### Survey of effective electron mass and band gap in single layers

We ran PBE+D3(BJ) calculations in GPAW with local orbitals for 6 single layers. The table gives the resulting effective electron mass and band gap for each of them.

```
crystal,electron mass (mₑ),band gap (eV)
GaTe,0.29,1.550
Bi2TeSe2,0.10,1.197
BiSb3Te2Se4,0.11,0.914
Bi4Sb2Te6Se3,0.11,0.823
BiSb3Te4Se2,0.10,0.782
Sb4Te3S3,0.13,0.684
```

The band gap spans from 0.684 eV for Sb4Te3S3 up to 1.550 eV for GaTe. We see no clear connection between the effective electron mass and the band gap across these crystals.